# Computed mean nearest-neighbour distance and formation energy of crystals of space group Cm

For 9 crystals of space group Cm, mean nearest-neighbour distance and formation energy were calculated with PBE in VASP 6.6.1. The table sums up what came out.

```json
[
  {"crystal": "YScB2N4", "mean nearest-neighbour distance (Å)": 1.668, "formation energy (eV/atom)": -0.90},
  {"crystal": "Sc2SiGeO7", "mean nearest-neighbour distance (Å)": 1.764, "formation energy (eV/atom)": -2.85},
  {"crystal": "Al2Ga2SiO8", "mean nearest-neighbour distance (Å)": 1.810, "formation energy (eV/atom)": -2.45},
  {"crystal": "Al2WSnO8", "mean nearest-neighbour distance (Å)": 1.853, "formation energy (eV/atom)": -2.29},
  {"crystal": "Ti3Mo5CN7", "mean nearest-neighbour distance (Å)": 2.153, "formation energy (eV/atom)": -0.79},
  {"crystal": "ZnFePBr", "mean nearest-neighbour distance (Å)": 2.444, "formation energy (eV/atom)": -0.10},
  {"crystal": "AlIn2As3", "mean nearest-neighbour distance (Å)": 2.557, "formation energy (eV/atom)": -0.31},
  {"crystal": "Si2SnPb5", "mean nearest-neighbour distance (Å)": 2.644, "formation energy (eV/atom)": 0.31},
  {"crystal": "BaMgBi2Sb2", "mean nearest-neighbour distance (Å)": 3.111, "formation energy (eV/atom)": -0.29}
]
```

The highest formation energy in the table belongs to Si2SnPb5, at 0.31 eV/atom, and the lowest to Sc2SiGeO7, at -2.85 eV/atom. Sorting by formation energy mostly sorts by mean nearest-neighbour distance as well: crystals with a higher formation energy generally show a larger mean nearest-neighbour distance. YScB2N4 goes against this: its formation energy is higher than that of Al2Ga2SiO8 (-0.90 eV/atom against -2.45 eV/atom), yet its mean nearest-neighbour distance is smaller (1.668 Å against 1.810 Å). The 3 crystals that contain oxygen have a mean formation energy of -2.53 eV/atom, against -0.35 eV/atom for the rest.